For 7 crystals of space group I-42m that contain sulfur I computed the mean nearest-neighbour distance and density with SevenNet-0 in SevenNet 0.13.0, and the results are collected in the table below. The mean atomic mass column comes straight from the chemical formula rather than from the calculations.

```
crystal    mean nearest-neighbour distance (Å)  mean atomic mass (u)  density (g/cm³)
Zn4TeSe2S                                2.450                 72.39             4.97
ZnAg2PbS4                                2.442                 77.07             5.26
ZnAg2SnS4                                2.438                 66.01             4.63
ZnAg2GeS4                                2.357                 60.25             4.52
MnCu2SnS4                                2.347                 53.62             4.32
Zn2GaCuS4                                2.328                 49.03             4.14
ZnAg2SiS4                                2.290                 54.68             4.25
```

The mean nearest-neighbour distance is largest for Zn4TeSe2S, at 2.450 Å, and smallest for ZnAg2SiS4, at 2.290 Å. There is a general tendency for the density to be higher where the mean nearest-neighbour distance is larger, with some exceptions. The trend breaks for Zn4TeSe2S relative to ZnAg2PbS4, where a larger mean nearest-neighbour distance (2.450 Å rather than 2.442 Å) comes with a density that is lower, namely 4.97 g/cm³ rather than 5.26 g/cm³. Along ZnAg2SiS4 2.290 Å, ZnAg2GeS4 2.357 Å, ZnAg2SnS4 2.438 Å, ZnAg2PbS4 2.442 Å, where a single element is replaced by the next one down its group, the mean nearest-neighbour distance grows steadily.